Here we look at 14 crystals that contain hafnium. For each one, the density, minimum optical phonon frequency and mean nearest-neighbour distance were computed with SevenNet-l3i5, using SevenNet, and the results are collected in the table.

```
crystal,structure,density (g/cm³),min. optical phonon at Γ (cm⁻¹),mean nearest-neighbour distance (Å)
SrHfAl2O6,R32,6.67,-230.1,1.97
Sr3Zr2HfO9,Cmmm,5.82,-107.7,2.24
HfTi2WO8,Imm2,6.96,-89.5,1.98
HfSiGeO6,P2,3.78,-80.8,1.70
Hf3Al2W3C4,P3m1,11.74,24.8,2.31
Zr3HfO8,P-43m,6.99,40.6,2.10
Ba2ZrHfO6,Fm-3m,7.03,46.5,2.28
HfNb2N3,C2/m,9.96,76.5,2.20
SrHfO2F2,R3m,6.86,91.3,2.19
Hf2Ag,I4/mmm,12.37,92.9,3.02
ZrHf3TiN5,Imm2,10.79,93.6,2.22
ZrHf2NbN4,I-4m2,10.63,104.1,2.23
HfWSiC,R3m,11.66,104.2,2.30
HfGe2SnO8,Cmm2,7.05,108.3,1.95
```

The highest density belongs to Hf2Ag (12.37 g/cm³), the lowest to HfSiGeO6 (3.78 g/cm³). Sort the rows by mean nearest-neighbour distance and the density mostly climbs along with it, so a larger mean nearest-neighbour distance usually means a higher density.

Not every pair follows this rule. Sr3Zr2HfO9 has a larger mean nearest-neighbour distance than HfGe2SnO8 (2.24 Å against 1.95 Å), yet its density is lower: 5.82 g/cm³ against 7.05 g/cm³. A close match in mean nearest-neighbour distance does not mean a close match in density. With 2.28 Å and 2.30 Å, Ba2ZrHfO6 and HfWSiC are nearly equal in mean nearest-neighbour distance, yet their density is 7.03 g/cm³ and 11.66 g/cm³. Averaged over the 8 crystals that contain oxygen, the density is 6.40 g/cm³, compared with 11.19 g/cm³ for the remaining crystals.

In the table of phonon frequencies, a negative value stands for an imaginary frequency. An imaginary frequency means that the structure is not stable in this form. Calculations like these do not tell us whether all of these crystals can actually be made. Some of them exist only on paper.